Calculated values of band gap and electron affinity are reported here for 11 films with (11-20) faces that contain nitrogen. All calculations used HSE06 as implemented in VASP. Relaxation of the structures had been done separately with PBEsol.

```
crystal              crystal structure                    film  band gap (eV)  electron affinity (eV)
AlN(11-20)                    wurtzite                   9.3 Å           4.24                   2.456
ScAlN2(11-20)                     P3m1                   8.3 Å           3.13                   1.802
Zn7Al7P5S7N2(11-20)                  –  13 Å, N at the surface           2.76                   3.163
ScGa2InN4(11-20)                  P3m1                   8.4 Å           2.40                   3.151
Al3P2N(11-20)                     P3m1                   7.2 Å           2.33                   3.689
YScIn2N4(11-20)                      –   7 Å, Y at the surface           2.15                   2.643
Li2SnN2(11-20)                   P-3m1                   8.1 Å           1.66                   3.308
Ga4AsPN2(11-20)                      –   7 Å, P at the surface           1.35                   4.130
B2PN(11-20)                        R3m                   8.7 Å           1.09                   4.157
ScInN2(11-20)                        –   8 Å, N at the surface           0.91                   3.520
ZnSnN2(11-20)                     P3m1                   6.8 Å           0.78                   5.021
```

Crystals with a larger electron affinity tend to have a smaller band gap. The tendency does not hold for Zn7Al7P5S7N2(11-20) compared with YScIn2N4(11-20). With electron affinity values of 3.163 eV and 2.643 eV, their band gaps are 2.76 eV and 2.15 eV, so the band gap of Zn7Al7P5S7N2(11-20) is larger. Averaged over the 4 entries that contain aluminium, the band gap is 3.12 eV, compared with 1.48 eV for the rest.